I have now computed refractive index and birefringence for 12 crystals that contain nitrogen with PBEsol, running Quantum ESPRESSO 7.5, and the results are collected in the following table. For the structures I used geometries previously relaxed with PBE. Mean atomic masses follow from the formulas alone. They are not output of the calculations.

\begin{tabular}{lrrr}
\hline
crystal & mean atomic mass (u) & long-wavelength refractive index & birefringence, extraordinary less ordinary index \\
\hline
AlN (P6\_3/mmc) & 20.49 & 2.16 & 0.11 \\
AlN (wurtzite) & 20.49 & 2.15 & 0.05 \\
ScAlN2 (P-4m2) & 24.99 & 2.45 & 0.04 \\
GaAlN2 (P3m1) & 31.18 & 2.29 & 0.04 \\
BN (wurtzite) & 12.41 & 2.16 & 0.04 \\
ScN (zinc blende) & 29.48 & 2.59 & 0.00 \\
Si3N4 (I-43d) & 20.04 & 2.18 & 0.00 \\
AlN (zinc blende) & 20.49 & 2.16 & 0.00 \\
ScAlN2 (P3m1) & 24.99 & 2.44 & 0.00 \\
AlBN2 (R3m) & 16.45 & 2.21 & -0.02 \\
Y2InN3 (P-3m1) & 55.78 & 3.04 & -0.06 \\
ScInN2 (R-3m) & 46.95 & 3.05 & -0.07 \\
\hline
\end{tabular}

ScInN2 comes out with the highest refractive index in the table, 3.05, while the lowest refractive index, 2.15, belongs to AlN (wurtzite). On the whole, a higher refractive index is mostly found in the crystals whose mean atomic mass is higher. I note an exception in AlN (P6_3/mmc) compared with AlBN2: its mean atomic mass is higher (20.49 u versus 16.45 u), while its refractive index is lower (2.16 versus 2.21). For the 4 entries that contain scandium, I get a mean refractive index of 2.63. The other crystals give a mean of 2.29.